The following table gives calculated minimum direct gaps for 6 crystals of space group P2/m. The calculations used LDA and were carried out in SIESTA. Structural relaxation was done separately, with PBE+D3(BJ), ahead of the calculations reported here. The mean atomic mass in the table is not a calculated result. It follows directly from the formula.

| crystal | minimum direct gap (eV) | mean atomic mass (u) |
|---|---|---|
| ZrPtS4 | 0.71 | 69 |
| HfPtS4 | 0.79 | 84 |
| ScAgBr4 | 1.23 | 79 |
| ZrHfSe2S2 | 0.49 | 82 |
| W2SeS3 | 1.37 | 90 |
| TiPtS4 | 0.30 | 62 |

The largest minimum direct gap in the table belongs to W2SeS3, and the smallest minimum direct gap belongs to TiPtS4. Sorting by minimum direct gap and by mean atomic mass gives broadly similar orders, since crystals with a larger minimum direct gap tend to have a higher mean atomic mass. When ZrPtS4 and ZrHfSe2S2 are compared, the tendency is reversed: ZrPtS4 has the larger minimum direct gap, 0.71 eV against 0.49 eV, yet its mean atomic mass is lower, 69 u against 82 u. The 3 crystals that contain platinum have a mean minimum direct gap of 0.60 eV. The others average 1.03 eV.